**On the work function and density of states near the Fermi level of films with (001) faces that contain oxygen**

In this table you will find 6 films with (001) faces that contain oxygen. I computed their work function and density of states near the Fermi level with PBE, running CP2K 2026.2. These values rest on structures that had already been relaxed, using PBEsol rather than the present method.

| crystal | crystal structure | film | work function (eV) | DOS within 0.2 eV of the Fermi level (states/eV per atom) |
|---|---|---|---|---|
| VO2(001) | rutile | 5.6 Å | 4.937 | 0.45 |
| RuO2(001) | rutile | 4.6 Å | 4.342 | 0.66 |
| Mg5Zn3Cu2O10(001) | – | 11 Å, Cu at the surface | 4.644 | 0.22 |
| Mg5Mn2Zn3O10(001) | – | 11 Å, Mn at the surface | 1.779 | 0.04 |
| WO2(001) | rutile | 6.7 Å | 3.935 | 0.16 |
| IrO2(001) | rutile | 4.7 Å | 4.730 | 1.04 |

If I compare two crystals from the table, the one with the higher density of states near the Fermi level more often than not has the larger work function. Not every pair fits. For RuO2(001) and VO2(001) the density of states near the Fermi level is 0.66 states/eV per atom and 0.45 states/eV per atom, the work function 4.342 eV and 4.937 eV, so RuO2(001) has the smaller work function in spite of its higher density of states near the Fermi level. I find the highest density of states near the Fermi level for IrO2(001), at 1.04 states/eV per atom, and the lowest for Mg5Mn2Zn3O10(001), at 0.04 states/eV per atom.